### Table of maximum shift of a host atom and outward shift of the neighbours for point defects in crystals that contain fluorine

Calculations with SevenNet-l3i5 in SevenNet 0.13.0 gave the maximum shift of a host atom and outward shift of the neighbours of 13 point defects in crystals that contain fluorine, which are listed in the table.

| crystal | crystal structure | defect | max. shift of a host atom (Å) | mean outward shift of neighbours (Å) |
|---|---|---|---|---|
| LuYF6 | P2/m | Y vacancy, cell of 31 atoms | 1.76 | 0.282 |
| CaZnF4 | I4_1/a | Zn vacancy, cell of 23 atoms | 0.81 | 0.473 |
| Ca3PbF8 | P4/mmm | Ca vacancy (site 2 of 2), cell of 23 atoms | 0.60 | 0.182 |
| VF2 | P4_2/mnm | V vacancy, cell of 23 atoms | 0.26 | 0.195 |
| Cs2CdHgF6 | Fm-3m | F vacancy, cell of 29 atoms | 0.25 | 0.039 |
| CuSnF6 | P-1 | Cu vacancy, cell of 31 atoms | 0.25 | 0.130 |
| NaMgF3 | Pnma | F vacancy (3-fold site), cell of 39 atoms | 0.24 | 0.127 |
| BaSrF4 | Pmn2_1 | F vacancy (next to 3 Ba and 1 Sr), cell of 23 atoms | 0.20 | 0.075 |
| Na5LiF6 | P-3m1 | F vacancy (site 2 of 3), cell of 35 atoms | 0.17 | 0.154 |
| Ag2F | CdI2 type | Ag vacancy, cell of 26 atoms | 0.15 | 0.005 |
| CaAlF5 | C2/c | F vacancy (site 1 of 3), cell of 27 atoms | 0.13 | 0.129 |
| NbFeF6 | Fm-3m | Fe vacancy, cell of 31 atoms | 0.10 | 0.105 |
| MgF2 | P4_2/mnm | F vacancy, cell of 23 atoms | 0.10 | 0.061 |

A larger outward shift of the neighbours tended to go with a larger maximum shift of a host atom in this table. The F vacancy in CaAlF5 and the F vacancy in Cs2CdHgF6 did not fit this. The outward shift of the neighbours of the F vacancy in CaAlF5 was larger (0.129 Å against 0.039 Å), but its maximum shift of a host atom, 0.13 Å, was smaller than the 0.25 Å of the F vacancy in Cs2CdHgF6. Likewise, the Fe vacancy in NbFeF6 had a larger outward shift of the neighbours than the Ag vacancy in Ag2F, 0.105 Å compared with 0.005 Å. Its maximum shift of a host atom, at 0.10 Å, was nevertheless smaller than the 0.15 Å recorded for the Ag vacancy in Ag2F.